Using the unnamed code with r2SCAN, we computed the Drude plasma energy and formation energy of 11 crystals of three elements. The table summarizes the results.

```
crystal      structure  Drude plasma energy (eV)  formation energy (eV/atom)
NiCu2Ag         I4/mmm                      5.92                        0.16
InNiCu2         P4/mmm                      6.69                       -0.02
TaWMo2            Cmm2                      6.80                       -0.07
MgCuSn    half-Heusler                      7.11                       -0.19
HfWSi             I4mm                      3.63                       -0.21
NbWC2            P-6m2                      4.49                       -0.24
VMoC             I-4m2                      3.77                       -0.26
TaAlCu            Imma                      3.74                       -0.32
BaZnSi        P6_3/mmc                      2.07                       -0.47
NbAl2Ru3         P-3m1                      3.83                       -0.73
Ba3ZnO           Pm-3m                      3.54                       -1.13
```

Of all entries, MgCuSn has the highest Drude plasma energy, at 7.11 eV, and BaZnSi the lowest, at 2.07 eV. Crystals with a higher formation energy tend to have a higher Drude plasma energy as well.

Compare NiCu2Ag and MgCuSn: NiCu2Ag has the higher formation energy, 0.16 eV/atom against -0.19 eV/atom, yet its Drude plasma energy of 5.92 eV is lower than the 7.11 eV found for MgCuSn. A further case is HfWSi against NbAl2Ru3. With -0.21 eV/atom, HfWSi has the higher formation energy (against -0.73 eV/atom), but its Drude plasma energy is lower, at 3.63 eV compared with 3.83 eV. Taken as a group, the 4 crystals that contain copper have a mean Drude plasma energy of 5.87 eV, while the others have one of 4.02 eV.